# Computed formation energy and maximum atomic spin moment of selected crystals that contain lithium

The table lists the formation energy and maximum atomic spin moment of 10 crystals that contain lithium, calculated with PBEsol in GPAW. The mean atomic mass follows directly from the formula of each crystal and is not a calculated result.

| crystal | structure | formation energy (eV/atom) | max. spin moment of an atom (μB) | mean atomic mass (u) |
|---|---|---|---|---|
| LiCo4Bi2P | P4/mmm | −0.0854 | 0.2 | 86.45 |
| LiMnBe3Au3 | R3 | −0.0964 | 3.5 | 84.98 |
| LiTlFe2 | P6_3/mmc | 0.4231 | 2.4 | 80.75 |
| LiLaVAs2 | Pmmm | −0.6919 | 1.8 | 69.33 |
| LiFe6Ge3Sn | R3m | −0.1337 | 1.7 | 61.69 |
| Li6CoBi2 | P-62m | −0.0737 | 1.3 | 57.61 |
| LiFeSe2 | P6_3mc | −0.5777 | 0.9 | 55.18 |
| LiCrS2 | C2/m | −1.0418 | 2.5 | 30.76 |
| Li6CoAs2 | P-62m | −0.2032 | 1.2 | 27.82 |
| Li11Co2 | I-43m | 0.2471 | 1.1 | 14.94 |

The largest maximum atomic spin moment in the table is found for LiMnBe3Au3 (3.5 μB), the smallest for LiCo4Bi2P (0.2 μB). Within this set, the maximum atomic spin moment cannot be inferred from the mean atomic mass, as no clear relation between them is seen. Among the 4 crystals that contain cobalt, the maximum atomic spin moment averages 1.0 μB, against 2.1 μB among the others. LiCo4Bi2P and LiMnBe3Au3 have nearly the same mean atomic mass (86.45 u and 84.98 u) but clearly different values of the maximum atomic spin moment (0.2 μB and 3.5 μB).